# Computed formation energy and Poisson's ratio for crystals that contain oxygen

What we had here were 13 crystals that contain oxygen, and for each of them we calculated the formation energy and Poisson's ratio with SevenNet-0, using SevenNet 0.13.0.

| crystal | structure | formation energy (eV/atom) | Poisson's ratio |
|---|---|---|---|
| CaRuO3 | Cmcm | -1.8235 | 0.3312 |
| Mg3Zn3Cd2O8 | Cm | -1.7792 | 0.3695 |
| LaScHf2O7 | C2/c | -3.4651 | 0.3873 |
| Ca4BiSbO | Cmcm | -1.5879 | 0.2948 |
| Y2TaAs3O | Immm | -1.3331 | 0.3577 |
| SrPb3O4 | Pm-3m | -1.4270 | 0.3030 |
| Nb2SnO6 | P-3m1 | -2.1444 | 0.3128 |
| Cd2GeSnO6 | R3 | -1.4617 | 0.3646 |
| Al2Ga2SiO8 | Cm | -2.4894 | 0.2842 |
| AlGaIn2O6 | R3 | -1.9833 | 0.3239 |
| Ba2ZrTaO6 | Fm-3m | -3.0913 | 0.2918 |
| Sr2HfRuO6 | P4/mmm | -2.5748 | 0.3047 |
| ZnAgSbO4 | I-4 | -1.0251 | 0.3563 |

Of all the crystals, LaScHf2O7 had the highest Poisson's ratio, 0.3873, and Al2Ga2SiO8 had the lowest Poisson's ratio, 0.2842. Here formation energy did not follow Poisson's ratio in either direction in any clear way. The Poisson's ratio alone did not settle the formation energy. SrPb3O4 at 0.3030 and Sr2HfRuO6 at 0.3047 were close in Poisson's ratio, yet their formation energies were -1.4270 eV/atom and -2.5748 eV/atom.